Table of crystals that contain vanadium with maximum atomic spin moment and density of states near the Fermi level

What follows is a table of 12 crystals that contain vanadium. The maximum atomic spin moment and density of states near the Fermi level in it were calculated at the LDA level with GPAW with local orbitals. Before these calculations, the structures had been relaxed with a different method, PBE+D3(BJ). Unlike the other columns, the mean atomic mass is simply worked out from the formula.

| crystal | max. spin moment of an atom (μB) | mean atomic mass (u) | DOS within 0.2 eV of the Fermi level (states/eV per atom) |
|---|---|---|---|
| ScVSe2O2 (P-6m2) | 0.0 | 48 | 0.69 |
| VPtS4 (P2/m) | 1.0 | 62 | 0.43 |
| VBiS4 (P-6m2) | 0.3 | 65 | 0.90 |
| VSe2 (P6_3/mmc) | 0.6 | 70 | 0.68 |
| VSe2 (CdI2 type) | 0.0 | 70 | 0.80 |
| VAsSe4 (P-6m2) | 0.8 | 74 | 0.49 |
| VWSe2S2 (P-6m2) | 0.5 | 76 | 0.41 |
| VSnSe4 (P-3m1) | 1.2 | 81 | 0.47 |
| VSbSe4 (P-6m2) | 0.8 | 81 | 0.54 |
| VTe2 (CdI2 type) | 0.0 | 102 | 0.92 |
| VGaTe4 (P-6m2) | 0.1 | 105 | 0.96 |
| VInTe4 (P2/m) | 0.0 | 113 | 0.77 |

- On the whole, maximum atomic spin moment and density of states near the Fermi level move in opposite directions here. Where the maximum atomic spin moment is larger, the density of states near the Fermi level is usually lower.
- For VBiS4 and ScVSe2O2, the maximum atomic spin moment is 0.3 μB and 0.0 μB, and the density of states near the Fermi level is 0.90 states/eV per atom and 0.69 states/eV per atom. Here the crystal with the larger maximum atomic spin moment has the higher density of states near the Fermi level, against the tendency.
- Splitting the table helps here: 3 crystals contain tellurium, with a mean maximum atomic spin moment of 0.0 μB, while the others average 0.6 μB.